Calculated values of mean nearest-neighbour distance and density are reported here for 6 crystals of space group R3m that contain oxygen. They were obtained with UPET at the PET-OMAD-S level. The mean atomic mass is fixed by the chemical formula and is therefore not a result of the calculations.

| crystal | mean nearest-neighbour distance (Å) | mean atomic mass (u) | density (g/cm³) |
|---|---|---|---|
| TiSnPb2O6 | 2.0739 | 68 | 8.678 |
| CsIO3 | 2.1307 | 62 | 5.232 |
| K2TaNbO6 | 2.1129 | 45 | 5.851 |
| ScZnInO4 | 2.0261 | 41 | 5.468 |
| NaNbO3 | 2.0213 | 33 | 4.384 |
| Ca3AsPO8 | 1.7809 | 27 | 3.768 |

CsIO3 shows the largest mean nearest-neighbour distance of all entries, 2.1307 Å. At the other end of the range lies Ca3AsPO8, with 1.7809 Å. Crystals with a higher mean atomic mass generally also have a larger mean nearest-neighbour distance, although the trend is not without exceptions. A comparison of TiSnPb2O6 and CsIO3 runs against this tendency. TiSnPb2O6 has the higher mean atomic mass of the two (68 u against 62 u), while its mean nearest-neighbour distance (2.0739 Å) is smaller than that of CsIO3 (2.1307 Å).